**Minimum direct gaps of crystals that contain germanium, calculated values**

I calculated the minimum direct gaps of 9 crystals that contain germanium with HSE06 in VASP. The results are in the table. Before these calculations, the structures were relaxed with r2SCAN, a different method. The mean atomic mass column comes from the formula, not from the calculations.

```
crystal       structure  mean atomic mass (u)  minimum direct gap (eV)
ZrHf2GeO8            Cm                  54.1                     5.73
GeO2             P3_121                  34.9                     5.54
SiGeSn2O8          Pmmm                  38.8                     2.95
Hf2GeO6            Immm                  58.4                     2.61
ZrPdGe     half-Heusler                  90.1                     1.72
SiGe2              P3m1                  57.8                     1.46
MoSiGe           P3_212                  65.6                     0.97
Si10GeSn5            P2                  59.2                     0.48
GeSe          rock salt                  75.8                     0.16
```

In most cases, the crystal with the larger minimum direct gap has the lower mean atomic mass. An exception is ZrPdGe: its minimum direct gap is larger than that of Si10GeSn5 (1.72 eV against 0.48 eV), yet its mean atomic mass is higher (90.1 u against 59.2 u). Split the table by whether the crystals contain oxygen: the 4 that do average 4.21 eV in minimum direct gap, the others 0.96 eV. ZrHf2GeO8 has the largest minimum direct gap in the table (5.73 eV). The smallest minimum direct gap belongs to GeSe (0.16 eV).